The following 6 films with (010) faces were calculated with PBEsol+D3 in SIESTA, and the table reports their minimum direct gap and ionisation energy. Structural relaxation was carried out beforehand with r2SCAN, and the resulting structures were used without further change.

| crystal | crystal structure | film | minimum direct gap (eV) | ionisation energy (eV) |
|---|---|---|---|---|
| Al2PN(010) | Cm | 10.4 Å | 2.5 | 5.509 |
| Zn5HgTe6(010) | Cm | 6.5 Å | 1.8 | 5.233 |
| La3SiI5(010) | P-1 | 8.7 Å | 0.6 | 4.026 |
| LaAsTe(010) | Pnma | 8.3 Å | 0.7 | 4.079 |
| GaIn4Sb3As2(010) | Cm | 8.9 Å | 0.9 | 4.623 |
| Mg3ZnCd2Te6(010) | Cm | 13.6 Å | 1.9 | 5.464 |

Sorted by minimum direct gap, the crystals appear in exactly the same order as when sorted by ionisation energy. The minimum direct gaps range from 0.6 eV for La3SiI5(010) to 2.5 eV for Al2PN(010).